### Values of maximum gap near the Fermi level and maximum shift of a host atom for a set of point defects in crystals that contain germanium

All values in the table come from rVV10 calculations in the unnamed code, and they cover the maximum gap near the Fermi level and maximum shift of a host atom of 19 point defects in crystals that contain germanium.

| crystal | crystal structure | defect | max. gap near the Fermi level (eV) | max. shift of a host atom (Å) |
|---|---|---|---|---|
| Ge3SnSe2S2 | Pm | Sn-on-Ge antisite (site 4 of 4), cell of 32 atoms | 0.91 | 0.11 |
| Sc2Ge2Te5 | P-3m1 | H interstitial, cell of 37 atoms | 0.50 | 0.11 |
| GeSb2Te2S2 | R3m | Sb vacancy (site 1 of 2), cell of 27 atoms | 0.52 | 0.32 |
| GeSnSeS | Pm | S vacancy (next to 1 Ge and 2 Sn), cell of 31 atoms | 0.44 | 0.35 |
| GeSnTeSe | Pm | Ge-on-Sn antisite (next to 2 Se and 1 Te), cell of 32 atoms | 0.56 | 0.11 |
| Ge4TeSe2S | Pm | Ge vacancy (next to 2 Se and 1 Te), cell of 31 atoms | 0.59 | 0.50 |
| Ge3SnTeSe3 | Pm | Ge-on-Te antisite, cell of 32 atoms | 0.28 | 0.31 |
| Ge2Sb2Te5 | P-3m1 | Ge-on-Sb antisite, cell of 36 atoms | 0.37 | 0.24 |
| GeBiSb3Te7 | P3m1 | Ge interstitial, cell of 37 atoms | 0.25 | 0.39 |
| Ge4SnTe4S | R3m | H interstitial, cell of 31 atoms | 0.62 | 0.44 |
| GeBiSbTe4 | R3m | Bi-on-Sb antisite, cell of 28 atoms | 0.33 | 0.10 |
| Ge4Sn4TeSe7 | Pm | Se vacancy (site 7 of 7), cell of 31 atoms | 0.69 | 0.80 |
| GeSnSe2 | Pmc2_1 | Se vacancy (next to 1 Ge and 2 Sn), cell of 31 atoms | 0.59 | 0.43 |
| ScGe2SbTe5 | P3m1 | Te vacancy (next to 3 Sc), cell of 35 atoms | 0.58 | 0.26 |
| GeSnO4 | P-3m1 | Sn vacancy, cell of 23 atoms | 0.41 | 0.47 |
| MgGeSn2O4 | Pm | Sn vacancy (site 1 of 2), cell of 31 atoms | 0.51 | 2.18 |
| GeSb2S4 | R3m | Sb vacancy (site 2 of 2), cell of 27 atoms | 0.28 | 0.51 |
| GeBi2Te4 | R-3m | Bi-on-Ge antisite, cell of 28 atoms | 0.37 | 0.18 |
| Ge4Se3S | Pm | Ge vacancy (site 4 of 4), cell of 31 atoms | 0.94 | 0.24 |

The largest maximum gap near the Fermi level belongs to the Ge vacancy in Ge4Se3S (0.94 eV), while the Ge interstitial in GeBiSb3Te7 has the smallest (0.25 eV). As far as this table goes, knowing the maximum gap near the Fermi level tells you little about the maximum shift of a host atom. The Sb vacancy in GeSb2Te2S2 and the Sn vacancy in MgGeSn2O4 have nearly the same maximum gap near the Fermi level (0.52 eV and 0.51 eV), but clearly different values of the maximum shift of a host atom: 0.32 Å against 2.18 Å. Averaged over the 3 crystals that contain bismuth, the maximum gap near the Fermi level comes to 0.32 eV. For the rest it is 0.55 eV.